# Calculated isotopically pure lattice thermal conductivity at 300 K, mean nearest-neighbour distance and formation energy of crystals that contain cadmium

Listed below are the calculated isotopically pure lattice thermal conductivity at 300 K, mean nearest-neighbour distance and formation energy of 11 crystals that contain cadmium. All values come from PBEsol calculations carried out in the unnamed plane-wave code.

```
crystal      structure  lattice thermal conductivity at 300 K, single isotopes (W/(m K))  mean nearest-neighbour distance (Å)  formation energy (eV/atom)
Cd3HgTe2Se2       P3m1                                                              1.60                                2.697                     −0.3948
CdAg2SnTe4       I-42m                                                              1.81                                2.752                     −0.1550
Zn5Cd2Te6S         R3m                                                              1.83                                2.599                     −0.3988
Cd5TeSeS3          R3m                                                              3.46                                2.566                     −0.5479
ZnCd3Se4          P3m1                                                              4.64                                2.560                     −0.5731
ZnCdTe2         Pmc2_1                                                              5.52                                2.673                     −0.3799
Cd4TeS3          P-43m                                                              5.58                                2.572                     −0.5478
ZnCdO2            P3m1                                                              5.71                                2.027                     −1.1953
CdCu2GeTe4       I-42m                                                              5.80                                2.587                     −0.1320
Mg2ZnCdS4         P3m1                                                              8.71                                2.409                     −1.0635
GaInCdO4          Imma                                                             11.50                                2.057                     −1.5940
```

In most cases, the crystals with a larger mean nearest-neighbour distance are those with a lower isotopically pure lattice thermal conductivity at 300 K. An exception is found in CdCu2GeTe4 and ZnCd3Se4: although the mean nearest-neighbour distance of CdCu2GeTe4 is larger (2.587 Å against 2.560 Å), its isotopically pure lattice thermal conductivity at 300 K is higher than that of ZnCd3Se4 (5.80 W/(m K) against 4.64 W/(m K)). A further exception is ZnCdTe2. Its mean nearest-neighbour distance of 2.673 Å is larger than the 2.566 Å of Cd5TeSeS3, yet its isotopically pure lattice thermal conductivity at 300 K, 5.52 W/(m K), is higher than that of Cd5TeSeS3 (3.46 W/(m K)).